We calculated the elastic constant C44, elastic constant C12 and mean nearest-neighbour distance of 10 crystals of space group Fm-3m with SevenNet-l3i5, using SevenNet, and the results are collected in the table. The column for mean atomic mass is determined by the formula alone, not by the calculations.

```
crystal    C44 (GPa)  mean atomic mass (u)  C12 (GPa)  mean nearest-neighbour distance (Å)
TiIr7          181.8                174.18     294.84                               2.7321
Sr2NiReO6       49.2                 51.61     145.88                               2.1212
Zn6WO8          54.1                 46.94     141.54                               2.1372
NbAlPb2O6       90.4                 63.03     127.03                               2.1256
Mn6CoIrN2       37.5                 60.88      98.21                               2.0690
Ag3Sn           21.1                110.58      82.45                               2.9459
Y6Al2N          26.8                 66.82      71.80                               2.5818
Rb2CrAgF6       10.6                 44.48      33.11                               2.2415
Cs2LiAlH6       25.3                 30.58      23.61                               2.1169
Rb2KCrF6         6.9                 37.60      14.35                               2.2615
```

The elastic constant C12 spans from 14.35 GPa for Rb2KCrF6 up to 294.84 GPa for TiIr7. There is a tendency here: where the elastic constant C44 is higher, the elastic constant C12 is mostly higher as well. NbAlPb2O6 does not fit this tendency: its elastic constant C44 is higher than that of Sr2NiReO6 (90.4 GPa against 49.2 GPa), yet its elastic constant C12 is lower (127.03 GPa against 145.88 GPa).